**Point defects in crystals that contain nitrogen: calculated defect formation energy, maximum shift of a host atom, outward shift of the neighbours and density of states near the Fermi level**

We calculated the defect formation energy, maximum shift of a host atom, outward shift of the neighbours and density of states near the Fermi level of 10 point defects in crystals that contain nitrogen with r2SCAN as implemented in the unnamed plane-wave code, and the table that follows reports the values obtained.

```
crystal     crystal structure                                                                                    defect  defect formation energy (eV)  max. shift of a host atom (Å)  mean outward shift of neighbours (Å)  DOS within 0.4 eV of the Fermi level (states/eV per atom)
NbMoN2                   Pmm2                                                       Nb-on-Mo antisite, cell of 32 atoms                        -1.842                          0.017                                  0.00                                                        0.4
TiNbCN                   C2/m                                                         N-on-C antisite, cell of 32 atoms                        -1.279                          0.034                                  0.02                                                        0.3
ZrTa2Nb3N6                 Cm                                         Zr-on-Ta antisite (site 1 of 2), cell of 36 atoms                        -1.067                          0.060                                  0.06                                                        0.3
Ta5NbN3                    Cm                                         Nb-on-Ta antisite (site 3 of 3), cell of 27 atoms                        -0.051                          0.015                                  0.01                                                        0.3
AlW2N                P6_3/mmc                                                               W vacancy, cell of 31 atoms                         0.176                          0.099                                  0.06                                                        0.5
WN                   wurtzite                                                               N vacancy, cell of 35 atoms                         1.603                          0.154                                 -0.10                                                        0.6
Ti3MoN2                  Imm2  Mo-on-Ti antisite (site 3 of 3), −3% biaxial strain in the (001) plane, cell of 30 atoms                         1.846                          0.133                                  0.05                                                        0.6
Hf3CN2                   Immm                                                               C vacancy, cell of 29 atoms                         2.482                          0.084                                  0.07                                                        0.3
Ti3Nb2CN4                  Cm                                                 N vacancy (site 4 of 4), cell of 29 atoms                         2.643                          0.118                                  0.08                                                        0.4
Zr2CN                  P4/mmm                                        Zr vacancy (next to 4 C and 2 N), cell of 31 atoms                         6.349                          0.116                                  0.10                                                        0.2
```

The outward shift of the neighbours and the defect formation energy broadly rise together: crystals whose outward shift of the neighbours is larger usually also have a higher defect formation energy. An exception to the trend appears when the N-on-C antisite in TiNbCN is compared with the N vacancy in WN. The outward shift of the neighbours of the N-on-C antisite in TiNbCN, 0.02 Å, is larger than that of the N vacancy in WN, -0.10 Å, and still its defect formation energy is lower, -1.279 eV against 1.603 eV. Averaged over the 5 crystals that contain niobium, the defect formation energy comes to -0.319 eV, compared with 2.491 eV for the others. Each defect is taken as neutral, and its energy is counted for atoms exchanged with the pure elements.